## Molybdenum-doped crystals compared by substitution energy and change in volume per atom

Below are 7 molybdenum-doped crystals. Their substitution energy and change in volume per atom were calculated using r2SCAN+rVV10 as implemented in VASP 6.6.1.

```
crystal,crystal structure,defect,substitution energy (eV),change in volume (%)
InSe,P6_3/mmc,"Mo-doped, cell of 32 atoms",5.32,-4.15
ZrS2,CdI2 type,"Mo-doped, cell of 27 atoms",4.03,-2.16
SnSeS,P3m1,"Mo-doped, cell of 24 atoms",0.28,-1.82
HfSe2,CdI2 type,"Mo-doped, cell of 27 atoms",3.64,-1.70
SnSe2,CdI2 type,"Mo-doped, cell of 27 atoms",0.83,-1.59
SnS2,P6_3mc,"Mo-doped, cell of 24 atoms",0.15,-1.47
TaWSe4,P-6m2,"Mo-doped, cell of 24 atoms",-0.46,0.10
```

The highest substitution energy belongs to Mo-doped InSe (5.32 eV), the lowest substitution energy to Mo-doped TaWSe4 (-0.46 eV). Crystals with a larger change in volume per atom tend to have a lower substitution energy. Compare Mo-doped HfSe2 and Mo-doped SnSeS: -1.70 % against -1.82 % for the change in volume per atom, but 3.64 eV against 0.28 eV for the substitution energy, so the substitution energy of Mo-doped HfSe2 is higher despite its larger change in volume per atom. Each defect is neutral, and its energy assumes atoms are exchanged with the pure elements.